**The elastic constant C13, elastic constant C12 and elastic constant C33 of crystals of space group P4mm**

For 13 crystals of space group P4mm, the elastic constant C13, elastic constant C12 and elastic constant C33 were calculated with EAM using LAMMPS 22 Jul 2025, and the results are collected in the following table.

| crystal | C13 (GPa) | C12 (GPa) | C33 (GPa) |
|---|---|---|---|
| Ta5Co11 | 193 | 208 | 275 |
| Ni3PdPt4 | 197 | 197 | 246 |
| Fe5Co6CuPt2 | 181 | 189 | 241 |
| Fe2Co3Pt3 | 186 | 168 | 185 |
| TiTaMo2 | 154 | 155 | 276 |
| Fe2Co3Ni3 | 143 | 143 | 193 |
| Co3Ni3Cu2 | 142 | 142 | 220 |
| Fe2Co3Pd3 | 169 | 141 | 195 |
| TiPdPt2 | 168 | 137 | 208 |
| TiCoNiCu | 116 | 135 | 150 |
| Ag3Au2Pd3 | 127 | 133 | 165 |
| Au5Pd3 | 164 | 130 | 200 |
| CoCuAg2 | 113 | 77 | 147 |

The elastic constant C33 ranges from 147 GPa for CoCuAg2 to 276 GPa for TiTaMo2. A higher elastic constant C33 usually goes together with a higher elastic constant C12 in this table. A case that does not fit is that of TiPdPt2 and Fe2Co3Pt3. The elastic constant C33 is 208 GPa for TiPdPt2 and 185 GPa for Fe2Co3Pt3, and the elastic constant C12 is 137 GPa and 168 GPa, so the crystal with the higher elastic constant C33 here has the lower elastic constant C12. Likewise, TiTaMo2 has a higher elastic constant C33 than Ni3PdPt4 (276 GPa and 246 GPa, respectively), and yet its elastic constant C12 is lower, with 155 GPa compared with 197 GPa.